**Crystals of the CsCl type compared by elastic constant C12, Poisson's ratio and lattice parameter a**

This table gathers the elastic constant C12, Poisson's ratio and lattice parameter a of 10 crystals of the CsCl type, all computed at the PET-MAD-S 1.6 level with UPET.

```
crystal  C12 (GPa)  Poisson's ratio  a (Å)
ZnNi        150.86            0.383  2.846
TiRu         55.44            0.245  3.074
ZnAu         97.73            0.408  3.148
CdCu         89.05            0.362  3.155
ZrNi        103.59            0.429  3.195
TaMo        119.22            0.317  3.226
YAl          47.30            0.235  3.605
LuMg         33.81            0.229  3.708
TlCl         15.58            0.315  3.839
CsI           5.35            0.225  4.600
```

Broadly speaking, Poisson's ratio and elastic constant C12 increase together in this table. The tendency does not hold everywhere. For ZnAu, the Poisson's ratio is 0.408, above the 0.317 of TaMo, but the elastic constant C12 of ZnAu, 97.73 GPa, is lower than that of TaMo, 119.22 GPa. TaMo and TlCl have nearly the same Poisson's ratio, 0.317 and 0.315, but clearly different elastic constants C12: 119.22 GPa and 15.58 GPa. Of all the entries, ZnNi shows the highest elastic constant C12 and CsI the lowest: 150.86 GPa against 5.35 GPa.